Calculated values: minimum optical phonon frequency and lattice parameter a of crystals of space group P-4m2 that contain nitrogen

For 9 crystals of space group P-4m2 that contain nitrogen, the table gives the minimum optical phonon frequency and lattice parameter a as calculated with MACE-MPA-0+D3(BJ) in MACE. The column of mean atomic mass comes from the formula, not from the calculations.

| crystal | min. optical phonon at Γ (cm⁻¹) | mean atomic mass (u) | a (Å) |
|---|---|---|---|
| In2PN | 78 | 68.7 | 3.84 |
| YGaN2 | 152 | 46.7 | 3.53 |
| Al3BP2N2 | 158 | 22.7 | 3.23 |
| YInN2 | 124 | 57.9 | 3.68 |
| YAlN2 | 214 | 36.0 | 3.45 |
| RbTiCuN2 | 53 | 45.0 | 3.61 |
| YScN2 | 185 | 40.5 | 3.59 |
| GaAlN2 | 245 | 31.2 | 3.14 |
| NaTiCuN2 | 110 | 32.5 | 3.56 |

Of all entries, GaAlN2 has the highest minimum optical phonon frequency and RbTiCuN2 the lowest minimum optical phonon frequency, with 245 cm⁻¹ and 53 cm⁻¹. Where the lattice parameter a is larger, the minimum optical phonon frequency is mostly lower. YScN2 runs against this tendency: its lattice parameter a is larger than that of YGaN2 (3.59 Å vs. 3.53 Å), but its minimum optical phonon frequency is higher (185 cm⁻¹ vs. 152 cm⁻¹). The minimum optical phonon frequency drops at each step along YAlN2 214 cm⁻¹, YGaN2 152 cm⁻¹, YInN2 124 cm⁻¹, in which one element moves down its group. These results say nothing about whether each crystal can be made, and some of them have only been proposed on paper.